Each of the 9 crystals that contain oxygen in the table was calculated with PBE+U using VASP, and the columns give their maximum atomic spin moment and formation energy.

```
crystal      structure  max. spin moment of an atom (μB)  formation energy (eV/atom)
CsTa3Co2O10     P4/mmm                              2.74                      -2.509
LiMg6CrO8       P4/mmm                              2.90                      -2.873
SrTa2V2O9       Cmc2_1                              1.93                      -3.044
Na4MnFe3O8        P2/m                              4.28                      -1.855
Ca2NiAs2O8        C2/m                              1.80                      -2.262
Rb2VAgO4        Cmc2_1                              0.00                      -1.928
Tl6CoO4       P4_2/nmc                              2.64                      -0.747
Cr2CoAs2O10     P2_1/c                              2.75                      -1.745
LaV4Ag3O12        C2/m                              1.00                      -2.079
```

The formation energy ranges from -3.044 eV/atom for SrTa2V2O9 to -0.747 eV/atom for Tl6CoO4. Knowing the maximum atomic spin moment of a crystal in this table tells us little about its formation energy. Taking the 3 crystals that contain cobalt as one group and the rest as another, the mean formation energy comes to -1.667 eV/atom and -2.340 eV/atom.